For 10 point defects in crystals that contain palladium, the outward shift of the neighbours, defect formation energy and maximum shift of a host atom were calculated with PET-MAD-S 1.6 using UPET, and the table gives the results.

| crystal | crystal structure | defect | mean outward shift of neighbours (Å) | defect formation energy (eV) | max. shift of a host atom (Å) |
|---|---|---|---|---|---|
| PdSe2 | Pa-3 | Pd-on-Se antisite, cell of 24 atoms | 0.028 | 0.5 | 0.177 |
| CdPd5As | P4/mmm | Pd-on-As antisite, cell of 28 atoms | 0.102 | 3.3 | 0.102 |
| CaPd2Si2 | I4/mmm | Si vacancy, cell of 24 atoms | 0.121 | 1.9 | 0.200 |
| TlPd5As | P4/mmm | Tl vacancy, cell of 27 atoms | -0.036 | 2.5 | 0.058 |
| Pd | P6_3/mmc | Pd vacancy (site 1 of 2), +1% biaxial strain in the (0001) plane, cell of 35 atoms | -0.041 | 1.5 | 0.044 |
| Al3Pd4Si | R3 | Al-on-Si antisite, cell of 32 atoms | 0.015 | -0.8 | 0.046 |
| TiPdGe | P-62m | Pd-on-Ge antisite (next to 6 Pd and 3 Ti), cell of 27 atoms | 0.025 | 0.9 | 0.137 |
| PdPt | P4/mmm | Pd-on-Pt antisite, −0.5% biaxial strain in the (001) plane, cell of 32 atoms | 0.001 | -0.1 | 0.016 |
| Ag6AuPd | P4/mmm | Ag-on-Au antisite, cell of 32 atoms | -0.004 | 0.2 | 0.013 |
| Li2AlPd | F-43m | Pd vacancy, cell of 31 atoms | 0.008 | 2.4 | 0.133 |

The outward shift of the neighbours ranges from -0.041 Å for the Pd vacancy in Pd to 0.121 Å for the Si vacancy in CaPd2Si2. Crystals with a larger outward shift of the neighbours mostly have a larger maximum shift of a host atom as well. Compare the Pd-on-As antisite in CdPd5As with the Pd-on-Ge antisite in TiPdGe: the outward shift of the neighbours is 0.102 Å against 0.025 Å, while the maximum shift of a host atom is 0.102 Å against 0.137 Å, so the Pd-on-As antisite in CdPd5As has the smaller maximum shift of a host atom despite the larger outward shift of the neighbours.